## Computed values: density of states near the Fermi level and maximum atomic spin moment of point defects in crystals that contain platinum

Below you will find 6 point defects in crystals that contain platinum. Their density of states near the Fermi level and maximum atomic spin moment were calculated with PW91, and FLEUR was the program used. As a preparation step, all crystal structures were relaxed with PBEsol.

\begin{tabular}{lrrrr}
\hline
crystal & crystal structure & defect & DOS within 0.4 eV of the Fermi level (states/eV per atom) & max. spin moment of an atom (μB) \\
\hline
MnCoNi3Pt3 & P4mm & 16.7\% Fe & 1.1 & 3.4 \\
MnFeNi5Pt & P4/mmm & 20\% Li & 0.8 & 3.3 \\
Fe3Ni5PdPt3 & Pmmm & 20\% Cu & 0.9 & 3.0 \\
Fe2Ni9Pt & P4/mmm & 5.56\% Cu & 1.0 & 2.8 \\
MnCo6Pt & P4/mmm & 4.17\% Zn & 1.4 & 2.2 \\
Ni3Pt2Ru & C2/m & 16.7\% Cu & 1.5 & 0.0 \\
\hline
\end{tabular}

A quick scan shows that the maximum atomic spin moment ranges from 0.0 μB for Ni3Pt2Ru with 16.7% Cu up to 3.4 μB for MnCoNi3Pt3 with 16.7% Fe. One trend stands out: when the density of states near the Fermi level is higher, the maximum atomic spin moment is in most cases smaller.

Looking closely, MnCoNi3Pt3 with 16.7% Fe and Fe3Ni5PdPt3 with 20% Cu do not fit the pattern. The density of states near the Fermi level is 1.1 states/eV per atom for MnCoNi3Pt3 with 16.7% Fe and 0.9 states/eV per atom for Fe3Ni5PdPt3 with 20% Cu, while the maximum atomic spin moment is 3.4 μB for MnCoNi3Pt3 with 16.7% Fe and 3.0 μB for Fe3Ni5PdPt3 with 20% Cu, so the maximum atomic spin moment of MnCoNi3Pt3 with 16.7% Fe is larger. If we average separately, the 3 crystals that contain iron reach a mean maximum atomic spin moment of 3.0 μB, and the rest reach 1.9 μB.